Computed minimum optical phonon frequency, formation energy and elastic constant C44 for crystals that contain molybdenum

Using PET-OMat-S+D3(BJ) as implemented in UPET 0.3.1, we obtain the minimum optical phonon frequency, formation energy and elastic constant C44 of 11 crystals that contain molybdenum, shown in the table.

| crystal | structure | min. optical phonon at Γ (cm⁻¹) | formation energy (eV/atom) | C44 (GPa) |
|---|---|---|---|---|
| W2Mo2Te3Se5 | P3m1 | 14.8 | -0.43 | 18.7 |
| WMo3S8 | P-6m2 | 17.6 | -1.00 | 12.9 |
| Mo4Te4Se3S | P3m1 | 17.6 | -0.49 | 18.4 |
| WMo3Se2S6 | P-6m2 | 17.7 | -0.89 | 15.2 |
| Mo4Te2Se3S3 | P3m1 | 18.0 | -0.66 | 15.8 |
| Mo4Te3Se5 | P3m1 | 18.0 | -0.51 | 20.6 |
| Mo4Te3Se4S | P3m1 | 18.0 | -0.54 | 16.8 |
| MoSe2 | P6_3/mmc | 25.0 | -0.68 | 16.0 |
| WMoTe2Se2 | P-6m2 | 25.5 | -0.36 | 19.9 |
| WMoTe2S2 | P-6m2 | 30.6 | -0.48 | 21.1 |
| MoTeS | R3m | 159.1 | -0.60 | 14.2 |

With -0.36 eV/atom, WMoTe2Se2 tops the table in formation energy, and WMo3S8 comes last with -1.00 eV/atom. The elastic constant C44 mostly increases along with the formation energy: a higher formation energy usually comes with a higher elastic constant C44. Compared with Mo4Te3Se5, W2Mo2Te3Se5 has a higher formation energy (-0.43 eV/atom against -0.51 eV/atom) but a lower elastic constant C44 (18.7 GPa against 20.6 GPa), contrary to the trend. Another exception involves WMoTe2Se2 and WMoTe2S2. The formation energy of WMoTe2Se2 is higher, at -0.36 eV/atom compared with -0.48 eV/atom, but its elastic constant C44 of 19.9 GPa is lower than the 21.1 GPa of WMoTe2S2. Crystals that contain tellurium, 8 in number, reach a mean formation energy of -0.51 eV/atom, while the others reach -0.86 eV/atom. These calculations leave open whether all the crystals can be made, since some of them are known only from theory.